The table lists the lattice parameter c and volume per atom of 8 crystals with the hcp structure. All values come from calculations with PET-MAD-S 1.6 in UPET 0.3.1.

```
crystal	c (Å)	volume per atom (Å³)
Zr	5.187	23.607
Cd	5.931	22.274
Zn	5.333	15.104
Mo	4.961	16.036
Sc	5.315	25.230
Y	5.743	33.583
Na	6.161	37.817
V	4.734	13.687
```

The table places Na at the top in lattice parameter c with 6.161 Å and V at the bottom with 4.734 Å. A larger lattice parameter c generally goes along with a larger volume per atom in this table, although the trend is not strict. One exception involves Cd and Sc. The lattice parameter c of Cd (5.931 Å) exceeds that of Sc (5.315 Å), while its volume per atom (22.274 Å³) is smaller than that of Sc (25.230 Å³).